## The longitudinal speed of sound and elastic constant C12 of crystals of three elements

For 21 crystals of three elements, the longitudinal speed of sound and elastic constant C12 given below were calculated with MACE-MPA-0+D3(BJ) using MACE. The mean atomic mass is not a calculated result but follows directly from the chemical formula.

```
crystal	longitudinal speed of sound (km/s)	C12 (GPa)	mean atomic mass (u)
AlGaS3 (R32)	6.40	83.2	38.58
ZnHgS2 (R3m)	3.90	48.0	82.52
CdHg4S5 (I-4m2)	3.25	35.4	107.51
GaBiO3 (cubic perovskite)	5.73	145.7	65.34
CuAgCl2 (P4/mmm)	3.51	47.3	60.58
Al3InO6 (R3)	8.47	160.9	29.18
LiInSe2 (P-4m2)	3.54	17.5	69.93
AlInO3 (R32)	7.28	163.9	37.96
Ga5InAs6 (P3m1)	4.55	53.5	76.08
SiGeO4 (I-4)	4.40	-18.0	27.45
SiGe5N8 (R-3m)	8.51	99.6	35.95
ZrPdSn (half-Heusler)	4.81	101.9	105.45
GaAlN2 (P3m1)	8.24	125.1	31.18
ZrGeO4 (I-4m2)	7.01	111.5	37.98
ScGaO3 (R3c)	7.51	160.0	32.54
Na3AsS4 (I-43m)	4.16	18.2	34.02
NaNbO3 (R-3)	5.52	80.6	32.78
TiNiSn (half-Heusler)	5.42	104.0	75.09
ZnHgSe2 (R3m)	3.30	39.0	105.98
SrCa2S3 (P-3m1)	6.02	30.0	43.99
ZnCS3 (R-3c)	5.40	67.5	34.71
```

The longitudinal speed of sound and the elastic constant C12 tend to rise together in this table. One departure from the trend concerns SiGeO4 and ZnHgSe2. The longitudinal speed of sound is 4.40 km/s for SiGeO4 and 3.30 km/s for ZnHgSe2, while the elastic constant C12 is -18.0 GPa and 39.0 GPa respectively, so the elastic constant C12 of SiGeO4 is lower. The mean elastic constant C12 is 133.3 GPa for the 4 crystals that contain aluminium and 67.2 GPa for all other crystals in the table.